## Calculated mean nearest-neighbour distance and density of crystals that contain arsenic

For 9 crystals that contain arsenic we tabulate the mean nearest-neighbour distance and density. These are computed results, obtained with PET-OMat-S using UPET 0.3.1. Unlike the other columns, the mean atomic mass is fixed by the formula and was not computed.

| crystal | structure | mean nearest-neighbour distance (Å) | density (g/cm³) | mean atomic mass (u) |
|---|---|---|---|---|
| AlGa2AsN4 | P-4m2 | 1.979 | 4.95 | 37.2 |
| B3Sb2As | Imm2 | 2.154 | 5.77 | 58.5 |
| CoAsS | P2/m | 2.267 | 6.05 | 55.3 |
| Al2GaBSbAs5 | R3m | 2.397 | 4.48 | 63.1 |
| AlGa4As5 | Imm2 | 2.487 | 4.76 | 68.0 |
| Al3InAs4 | Amm2 | 2.502 | 4.12 | 61.9 |
| AlGa5Sb2As4 | P1 | 2.520 | 4.94 | 76.6 |
| TaNbAsP | Pmn2_1 | 2.562 | 9.34 | 94.9 |
| AlIn3As4 | P-43m | 2.572 | 4.98 | 83.9 |

Across the table, the mean atomic mass does not follow the density in any clear way. The crystals AlGa2AsN4 and AlIn3As4 have nearly the same density (4.95 g/cm³ and 4.98 g/cm³) but clearly different mean atomic masses (37.2 u and 83.9 u).